Listed below are the formation energy and bulk modulus of 13 crystals of space group R3m. All values are calculated, with PBEsol as the method and the unnamed code as the program.

```
crystal       formation energy (eV/atom)  bulk modulus (GPa)
Ca2ClF3                            −3.55                50.9
Sc3ZnGaCdO8                        −2.62               159.0
ScInCdO4                           −2.11               146.5
ZnS                                −0.83                78.7
Ti7TaC4                            −0.71               151.5
TiNbC                              −0.61               183.8
Zn4TeSe3                           −0.58                60.2
Mg2Cd2HgTe5                        −0.51                39.2
Sn4Se7S                            −0.35                35.2
Zn5Hg2Te6S                         −0.33                48.7
Cu3AgGe4P4S4                       −0.21                83.4
In4CdSb4S                          −0.15                43.8
WSiC2                               0.30               233.6
```

The values of formation energy are bounded by those of WSiC2 and Ca2ClF3, at 0.30 eV/atom and −3.55 eV/atom respectively. The data do not show any evident connection between the formation energy and the bulk modulus.